# Calculated lattice parameter a, band gap and lattice parameter b of crystals of space group I2_12_12_1

Calculations with PBE in VASP 6.6.1 were carried out for 14 crystals of space group I2_12_12_1. The table gives the resulting lattice parameter a, band gap and lattice parameter b.

```
crystal,a (Å),band gap (eV),b (Å)
GaBP2,5.013,0.91,5.1220
ZnSnTeC,5.375,0.00,5.4926
GaCuTeS,5.708,0.20,5.7650
AlGa3Sb2P2,5.850,0.21,5.8522
GaAuSeS,5.738,0.00,5.8648
GaCuAsCl,5.797,0.22,5.9586
Zn3Sn2PbAs5P,5.967,0.00,5.9684
LiGaAsCl,5.954,1.19,5.9949
In4AsP3,6.016,0.18,6.0175
GeSeS,5.804,1.85,6.0629
InAgSeO,5.390,0.00,6.1392
ZnCdTeSe,6.157,0.68,6.1692
InAgAsCl,6.276,0.16,6.7098
GaCuAsF,5.257,0.42,6.7189
```

In4AsP3 and GeSeS differ little in lattice parameter b, with 6.0175 Å and 6.0629 Å respectively, but considerably in band gap, with 0.18 eV and 1.85 eV. For the crystals listed, the lattice parameter b gives no reliable indication of the band gap. It is known that PBE generally yields band gaps below the measured values.